This brief covers 12 crystals that contain aluminium. Their band gap and elastic constant C33, as listed in the table, were calculated with PBE in VASP. The mean atomic mass requires no calculation beyond the formula and is given for reference.

| crystal | band gap (eV) | mean atomic mass (u) | C33 (GPa) |
|---|---|---|---|
| AlInO3 (P6_3/mmc) | 2.1 | 37.96 | 297.6 |
| VAl (P4/mmm) | 0.0 | 38.96 | 234.0 |
| AlGaIn2S6 (P-6m2) | 0.2 | 51.87 | 136.7 |
| Al2GaAs3 (P3m1) | 0.9 | 58.08 | 133.1 |
| AlGa2SbP2 (P3m1) | 0.0 | 58.36 | 134.4 |
| ScAlBi2O6 (P-6m2) | 1.3 | 58.59 | 213.9 |
| Al4GaSbAs4 (R3m) | 0.2 | 59.91 | 125.8 |
| MnAlNiPd (P4mm) | 0.0 | 61.76 | 155.2 |
| AlIn4As4P (R3m) | 0.0 | 81.69 | 104.4 |
| AlGa2Sb3 (I-4m2) | 0.2 | 88.62 | 73.6 |
| Al3BiSb2 (I-4m2) | 0.6 | 88.91 | 70.0 |
| AlGaAg2Te4 (I-4) | 0.6 | 102.86 | 53.7 |

In terms of elastic constant C33, AlInO3 (297.6 GPa) and AlGaAg2Te4 (53.7 GPa) mark the two ends of the range. A higher mean atomic mass is, for the most part, accompanied by a lower elastic constant C33.

The tendency does not hold for MnAlNiPd compared with Al2GaAs3. Although the mean atomic mass of MnAlNiPd is higher, 61.76 u as opposed to 58.08 u, its elastic constant C33 of 155.2 GPa is higher than the 133.1 GPa of Al2GaAs3. For the 6 crystals that contain gallium, the elastic constant C33 averages 109.5 GPa. The remaining crystals average 179.2 GPa.